Calculated elastic constant C44, transverse speed of sound and minimum optical phonon frequency for crystals that contain aluminium

All 11 crystals that contain aluminium in the table were calculated in UPET with PET-OMat-S, and the elastic constant C44, transverse speed of sound and minimum optical phonon frequency given are the resulting values.

\begin{tabular}{lrrr}
\hline
crystal & C44 (GPa) & transverse speed of sound (km/s) & min. optical phonon at Γ (cm⁻¹) \\
\hline
AlTlSeS (P4/mmm) & 15.89 & 1.6 & -196.5 \\
Al2In3Sb4As (R3m) & 19.35 & 2.1 & 25.9 \\
Al3Ga2Sb3As2 (R3m) & 28.31 & 2.7 & 36.6 \\
Al2In3P5 (R3m) & 32.04 & 3.1 & 42.1 \\
ScAlP2 (P3m1) & 8.83 & 2.5 & 68.7 \\
TiAlPt2 (P4/mmm) & 104.74 & 2.2 & 75.2 \\
Al6PN5 (P3m1) & 86.76 & 5.4 & 90.7 \\
ScAlGaN3 (I4mm) & 179.39 & 5.3 & 98.6 \\
Al3NiCuRh (P4mm) & 103.21 & 3.3 & 113.7 \\
Ti2AlCu (P4mm) & 93.51 & 3.3 & 152.1 \\
TiAl3Co (P3m1) & 60.68 & 3.7 & 153.7 \\
\hline
\end{tabular}

Crystals with a higher minimum optical phonon frequency mostly show a higher transverse speed of sound as well, with some exceptions. This does not hold for Ti2AlCu and Al6PN5. The minimum optical phonon frequency of Ti2AlCu is higher (152.1 cm⁻¹ against 90.7 cm⁻¹), but its transverse speed of sound of 3.3 km/s is lower than the 5.4 km/s of Al6PN5.

TiAlPt2 and Al3Ga2Sb3As2 go against the tendency as well. With 75.2 cm⁻¹, TiAlPt2 has the higher minimum optical phonon frequency (the figure for Al3Ga2Sb3As2 is 36.6 cm⁻¹), but at 2.2 km/s its transverse speed of sound is lower than that of Al3Ga2Sb3As2, 2.7 km/s. The minimum optical phonon frequency is highest for TiAl3Co and lowest for AlTlSeS, at 153.7 cm⁻¹ and −196.5 cm⁻¹ respectively. A negative entry in this phonon table marks an imaginary frequency, and a structure with one is not stable in the form given.